Computed values of static permittivity, electronic permittivity and minimum optical phonon frequency for crystals that contain sulfur

This table holds calculated static permittivity, electronic permittivity and minimum optical phonon frequency for 12 crystals that contain sulfur. I ran the calculations in the unnamed plane-wave code at the r2SCAN level.

```
crystal           static relative permittivity  electronic relative permittivity  min. optical phonon at Γ (cm⁻¹)
LiGaSnS4 (I-4)                               8                              4.92                              102
Na2BeSnS4 (I-4)                              8                              4.45                               92
MgS2 (R-3m)                                  8                              5.38                              167
ZnS (wurtzite)                               8                              5.38                               72
Be4S3O (P-43m)                               8                              4.79                              255
Al2Cu2TeS3 (C2)                              9                              6.75                               73
Ge2Se3S (C2)                                 9                              6.22                               58
Cu2B2SeS3 (C2)                               9                              8.08                               90
Cu2SiS3 (Cmc2_1)                            10                              7.82                               69
InS (Pnnm)                                  14                              7.83                               41
In2TeS (Pmn2_1)                             15                              9.78                               34
Mg4Se3S (P-6m2)                             17                              4.48                               72
```

In most pairs of crystals, the one with the higher minimum optical phonon frequency has the lower static permittivity. One deviation concerns Cu2B2SeS3 and ZnS: with 90 cm⁻¹ against 72 cm⁻¹, Cu2B2SeS3 has the higher minimum optical phonon frequency, yet its static permittivity, 9, is higher than the 8 of ZnS.